## Calculated maximum gap near the Fermi level and maximum atomic spin moment of point defects in crystals that contain phosphorus

The maximum gap near the Fermi level and maximum atomic spin moment of 10 point defects in crystals that contain phosphorus in this table come from PBE calculations in VASP. The structures used here are PBEsol relaxations.

| crystal | crystal structure | defect | max. gap near the Fermi level (eV) | max. spin moment of an atom (μB) |
|---|---|---|---|---|
| Al2In2AsP3 | Cm | As vacancy, +0.5% biaxial strain in the (001) plane, cell of 31 atoms | 1.020 | 0.152 |
| Al2AsP | R3m | As vacancy, +1.2% biaxial strain in the (0001) plane, cell of 51 atoms | 1.109 | 0.099 |
| AlPO4 | I-4 | Ge-doped, cell of 30 atoms | 3.174 | 0.311 |
| AlInAsP | R3m | As interstitial, cell of 29 atoms | 0.415 | 0.147 |
| Li5TiP3 | C2/c | Ti vacancy, cell of 35 atoms | 0.916 | 0.344 |
| Ba3Sr3P4O16 | C2/m | N-doped, cell of 26 atoms | 4.125 | 0.502 |
| B3PC6N2 | P1 | O-doped, cell of 48 atoms | 0.675 | 0.307 |
| B3P2N | Cmc2_1 | O-doped, cell of 48 atoms | 1.086 | 0.263 |
| Ba2PCl | R-3m | 14.3% O | 1.149 | 0.067 |
| K4HgAsP | R3m | Si-doped, cell of 28 atoms | 0.498 | 0.171 |

In this table the maximum atomic spin moment and the maximum gap near the Fermi level show no clear relation. The 4 crystals that contain arsenic have a mean maximum atomic spin moment of 0.142 μB, the others one of 0.299 μB.

Ge-doped AlPO4 and O-doped B3PC6N2 match in maximum atomic spin moment (0.311 μB against 0.307 μB) but not in maximum gap near the Fermi level (3.174 eV against 0.675 eV). The maximum atomic spin moment is largest for N-doped Ba3Sr3P4O16, at 0.502 μB, and smallest for Ba2PCl with 14.3% O, at 0.067 μB.